### Bulk modulus, transverse speed of sound and volume per atom in a set of crystals that contain tin

For 10 crystals that contain tin, the bulk modulus, transverse speed of sound and volume per atom were calculated with PET-OMAD-S using UPET 0.3.1, and the results are given below.

| crystal | structure | bulk modulus (GPa) | transverse speed of sound (km/s) | volume per atom (Å³) |
|---|---|---|---|---|
| SnPb4Te2Se3 | Cm | 45 | 1.573 | 29.9 |
| Si2GeSn3 | I-4m2 | 56 | 2.267 | 27.2 |
| AgAu2PdSn16 | P2 | 59 | 1.117 | 24.5 |
| Y2GaSn2Bi | Amm2 | 61 | 1.605 | 25.4 |
| Si7Sn | R3m | 78 | 3.610 | 21.6 |
| CuAg11Sn4 | Fmm2 | 93 | 1.623 | 17.8 |
| Zr3Sn | Pm-3n | 95 | 2.072 | 21.5 |
| Si4GeSn2C5 | Pm | 146 | 4.549 | 13.2 |
| WSn2 | P6_222 | 146 | 2.375 | 19.1 |
| ZnAl2SnN4 | Pm | 168 | 4.046 | 11.9 |

Si4GeSn2C5 has the highest transverse speed of sound in the table, 4.549 km/s, and AgAu2PdSn16 has the lowest, 1.117 km/s. As a tendency, the transverse speed of sound increases with the bulk modulus, so crystals with a higher bulk modulus mostly show a higher transverse speed of sound. Y2GaSn2Bi and Si2GeSn3 break the pattern. The bulk modulus is 61 GPa for Y2GaSn2Bi and 56 GPa for Si2GeSn3, yet the transverse speed of sound of Y2GaSn2Bi, 1.605 km/s, is lower than the 2.267 km/s of Si2GeSn3. For the 3 crystals that contain silicon, the mean transverse speed of sound comes to 3.475 km/s. The remaining crystals have a mean of 2.059 km/s.